The mean nearest-neighbour distance and bulk modulus of 19 crystals of space group P4/mmm that contain silver were calculated with MACE-MPA-0 in MACE 0.3.16 and are listed below.

```
crystal,mean nearest-neighbour distance (Å),bulk modulus (GPa)
In5Ag,3.18,36.8
La2TlCdAg4,3.15,53.5
In2Ag3Sn,3.08,54.0
Mg2AgAu,2.87,65.7
InAg6Sn,3.00,66.9
TiAg3,2.91,90.4
AgAu,2.93,103.1
Mn3Cu5Ag2,2.64,103.8
AgPd,2.86,105.8
AgPd2Sn,2.84,105.9
InNi2Ag,2.70,120.0
Nb2AgRu,2.79,145.7
ZnAgPt2,2.79,152.8
Co2NiAg,2.58,165.0
AgRh3,2.69,169.8
AgRu3,2.68,178.2
Co2AgMo,2.62,179.0
TiCo6AgC2,2.03,199.5
Co2AgW,2.61,208.9
```

Of all entries, Co2AgW has the highest bulk modulus and In5Ag the lowest: 208.9 GPa and 36.8 GPa. Crystals with a higher bulk modulus mostly have a smaller mean nearest-neighbour distance.

This does not hold for ZnAgPt2 and Mn3Cu5Ag2. The bulk modulus of ZnAgPt2, 152.8 GPa, exceeds the 103.8 GPa of Mn3Cu5Ag2, but the mean nearest-neighbour distance of ZnAgPt2 is larger: 2.79 Å against 2.64 Å. The 4 crystals that contain cobalt have a mean bulk modulus of 188.1 GPa, the others one of 103.5 GPa.